# The gap between filled and empty levels and maximum atomic spin moment of point defects in crystals that contain germanium from calculation

For 11 point defects in crystals that contain germanium, the gap between filled and empty levels and maximum atomic spin moment listed in the table are results of calculations carried out with CP2K at the PBEsol level. Structural relaxation preceded the calculations and was performed with PBE.

```
crystal    crystal structure                                      defect  gap between filled and empty levels (eV)  max. spin moment of an atom (μB)
GeO2                  P3_121                   N-doped, cell of 27 atoms                                     1.165                             0.969
Si5GeN8                  I-4                   C-doped, cell of 28 atoms                                     0.900                             0.739
SiGeO4                  Cmmm                  Fe-doped, cell of 24 atoms                                     0.516                             1.698
HfGeO4                I4_1/a                   V-doped, cell of 24 atoms                                     0.488                             1.143
Li2GeTeO6                 R3                Te vacancy, cell of 39 atoms                                     0.399                             0.758
Ge3N4                  I-43d            N interstitial, cell of 29 atoms                                     0.121                             0.464
Zr3GeO8                I-42m  Zr vacancy (4-fold site), cell of 23 atoms                                     0.052                             0.755
Mg2GeSnO6                 R3                   B-doped, cell of 40 atoms                                     0.000                             0.291
Si3Ge3N8                  C2                  Al-doped, cell of 28 atoms                                     0.000                             0.116
SiGeN2O                 P2_1                  In-doped, cell of 30 atoms                                     0.000                             0.270
Ru4Si3Ge                  R3                  Co-doped, cell of 32 atoms                                     0.000                             0.835
```

Of the crystals in the table, Fe-doped SiGeO4 has the largest maximum atomic spin moment, at 1.698 μB, while Al-doped Si3Ge3N8 has the smallest, at 0.116 μB. On the whole, the gap between filled and empty levels and the maximum atomic spin moment rise together: where the gap between filled and empty levels is larger, the maximum atomic spin moment is usually larger too. One pair that goes against it is the N interstitial in Ge3N4 and Co-doped Ru4Si3Ge. Although the N interstitial in Ge3N4 has the larger gap between filled and empty levels, 0.121 eV compared with 0.000 eV, its maximum atomic spin moment of 0.464 μB is smaller than the 0.835 μB of Co-doped Ru4Si3Ge. A similar exception appears for N-doped GeO2 and Fe-doped SiGeO4. Here N-doped GeO2 shows the larger gap between filled and empty levels (1.165 eV versus 0.516 eV), and yet the maximum atomic spin moment of N-doped GeO2, 0.969 μB, is smaller than the 1.698 μB obtained for Fe-doped SiGeO4. For the 4 crystals that contain nitrogen, the mean maximum atomic spin moment comes to 0.397 μB, and for the remaining crystals to 0.921 μB.